Point defects in crystals that contain indium compared by maximum shift of a host atom and outward shift of the neighbours

The table lists the maximum shift of a host atom and outward shift of the neighbours of 10 point defects in crystals that contain indium, calculated with MACE-MPA-0 in MACE.

```
crystal    crystal structure                                                                  defect  max. shift of a host atom (Å)  mean outward shift of neighbours (Å)
AlInSbAs                P3m1                                            Sb vacancy, cell of 35 atoms                          0.938                                 -0.54
GaIn2P3                 P3m1  Ga vacancy, +0.5% biaxial strain in the (0001) plane, cell of 23 atoms                          0.200                                 -0.12
In3SbP2                I-4m2                                      Sb-on-P antisite, cell of 30 atoms                          0.230                                  0.20
ScInCdO4                Imma                                            Cd vacancy, cell of 27 atoms                          0.086                                  0.08
GaInPt          half-Heusler                                     Pt-on-Ga antisite, cell of 24 atoms                          0.084                                  0.06
InAlN2                  P3m1                                     Al-on-In antisite, cell of 36 atoms                          0.230                                 -0.20
AlIn5As6                P3m1                              In vacancy (site 4 of 5), cell of 35 atoms                          0.367                                 -0.35
AlGaIn2P4                 Cm                               P vacancy (site 5 of 8), cell of 31 atoms                          0.561                                 -0.31
AlIn5Sb6                Pmm2                       Al-on-In antisite (site 2 of 3), cell of 24 atoms                          0.152                                 -0.14
InAuO2                  R-3m                                     Au-on-In antisite, cell of 28 atoms                          0.122                                  0.12
```

In this set, the outward shift of the neighbours is largest for the Sb-on-P antisite in In3SbP2 (0.20 Å) and smallest for the Sb vacancy in AlInSbAs (-0.54 Å). Across the table, outward shift of the neighbours and maximum shift of a host atom mostly move in opposite directions, a larger outward shift of the neighbours usually meaning a smaller maximum shift of a host atom. Compare the Sb-on-P antisite in In3SbP2 and the Pt-on-Ga antisite in GaInPt: the Sb-on-P antisite in In3SbP2 has the larger outward shift of the neighbours, 0.20 Å against 0.06 Å, yet its maximum shift of a host atom of 0.230 Å is larger than the 0.084 Å found for the Pt-on-Ga antisite in GaInPt. Mean outward shift of the neighbours: -0.31 Å for the 5 crystals that contain aluminium, 0.07 Å for the others.